**Computed values: density, mean nearest-neighbour distance and formation energy of crystals of four elements**

The table lists 13 crystals of four elements with their density, mean nearest-neighbour distance and formation energy. All values were calculated with r2SCAN-L in VASP 6.6.1.

```
crystal,structure,density (g/cm³),mean nearest-neighbour distance (Å),formation energy (eV/atom)
HfV2SiC4,P3m1,6.1,1.942,-0.12
Ga2CdSiAs4,I-42m,5.1,2.428,-0.28
AlAu2BSe4,I-4,7.1,2.266,-0.23
TaNbCN,Pmm2,11.1,2.236,-0.80
MgZnGe2As4,I-4,4.7,2.470,-0.26
TiTaCN,Pmm2,9.8,2.205,-0.79
KAlC2O6,R-3,2.7,1.494,-2.03
GaAuPd2Sn,P3m1,10.5,2.639,-0.27
TaWCN,Pmm2,15.1,2.220,-0.72
CdAg2GeTe4,I-42m,5.8,2.701,-0.19
MnCoPtGe,F-43m,11.4,2.626,-0.24
WMoSiGe3,Cm,9.8,2.648,0.01
CsAlC2O6,R-3,3.6,1.526,-2.01
```

Crystals with a larger mean nearest-neighbour distance tend to have a higher formation energy as well. The rule is not strict. Compare Ga2CdSiAs4 and HfV2SiC4. Ga2CdSiAs4 has the larger mean nearest-neighbour distance, 2.428 Å against 1.942 Å. But its formation energy, −0.28 eV/atom, is lower than the −0.12 eV/atom of HfV2SiC4. Likewise, compare GaAuPd2Sn with AlAu2BSe4. With 2.639 Å, GaAuPd2Sn has the larger mean nearest-neighbour distance, while AlAu2BSe4 has 2.266 Å. Still, the formation energy of GaAuPd2Sn is lower: −0.27 eV/atom, whereas AlAu2BSe4 has −0.23 eV/atom. CdAg2GeTe4 has the largest mean nearest-neighbour distance in the table, at 2.701 Å. KAlC2O6 has the smallest mean nearest-neighbour distance, at 1.494 Å.